## Values of shear modulus, density and elastic constant C13 in crystals that contain gallium

Below are calculated shear modulus, density and elastic constant C13 for 9 crystals that contain gallium. The values come from PET-MAD-S 1.6 calculations run in UPET.

```
crystal	shear modulus (GPa)	density (g/cm³)	C13 (GPa)
Ga2O3 (R-3c)	99.50	6.44	125.07
ScAl2Ga3N6 (P3m1)	84.55	4.70	103.21
ScGaO3 (R3)	83.09	4.89	84.83
Ga2CuGeN4 (P-6m2)	77.53	6.32	94.57
AlGa2PN2 (P3m1)	72.04	4.57	94.78
Zr2GaSb3 (P-4m2)	51.28	7.53	58.08
AlGa2Sb3 (P3m1)	27.33	5.05	25.78
Ga6InSb7 (R3m)	26.70	5.52	23.69
KNaGa3 (I4/mmm)	19.31	3.56	14.50
```

Ga2O3 marks the upper end of the elastic constant C13 range with 125.07 GPa, and KNaGa3 the lower end with 14.50 GPa. A higher elastic constant C13 mostly goes with a higher shear modulus.

Compare AlGa2PN2 and ScGaO3: elastic constant C13 94.78 GPa and 84.83 GPa, shear modulus 72.04 GPa and 83.09 GPa. Despite the higher elastic constant C13, AlGa2PN2 has the lower shear modulus. Crystals that contain antimony, 3 in total, average 35.85 GPa in elastic constant C13. The remaining crystals average 86.16 GPa.